For 6 crystals that contain nitrogen, the table gives the elastic constant C11, volume per atom, elastic constant C33 and elastic constant C12 as calculated with PBE in the unnamed plane-wave code.

```
crystal   structure  C11 (GPa)  volume per atom (Å³)  C33 (GPa)  C12 (GPa)
WMo3N4        P-6m2        609                10.146     730.94     214.97
AlBN2          P3m1        426                 8.318     656.17     167.76
Sc3InN4      I4/mmm        331                11.886     323.11     116.39
Y2ScInN4     I4/mmm        291                13.624     280.77      97.20
ScInN2         P3m1        212                15.246     163.06     110.27
Ga4P3N          R3m        140                18.561     186.93      67.01
```

The elastic constant C11 is highest for WMo3N4 (609 GPa) and lowest for Ga4P3N (140 GPa). Where the elastic constant C33 is higher, the elastic constant C11 is mostly higher as well. Ga4P3N runs against this tendency: its elastic constant C33 is higher than that of ScInN2 (186.93 GPa vs. 163.06 GPa), but its elastic constant C11 is lower (140 GPa vs. 212 GPa).